# Calculated values of band gaps for crystals of four elements

The table lists the band gaps of 9 crystals of four elements, calculated with PBE in CP2K. The crystal structures had been relaxed with PBEsol before these calculations. Mean atomic masses are obtained from the formula and are not results of the calculations.

```
crystal,structure,mean atomic mass (u),band gap (eV)
La2ScBiO6,Fm-3m,62.8,0.000
CdGeAs4P2,P-6m2,68.3,0.000
TaNb2WO8,Pmmm,56.5,0.000
Ta2GeSnO8,P-4m2,56.8,0.175
Ba2TiMnO6,Fm-3m,47.3,1.176
MnAsPO6,P312,28.5,1.193
Zr2TlSbO6,Amm2,60.5,2.707
Y2TaNbO8,P2,48.3,3.586
HfTiSi6O16,C2,27.1,4.519
```

A higher mean atomic mass is, in most cases, accompanied by a smaller band gap. Zr2TlSbO6 departs from this trend. Its mean atomic mass is higher than that of TaNb2WO8 (60.5 u against 56.5 u), yet its band gap is larger (2.707 eV against 0.000 eV).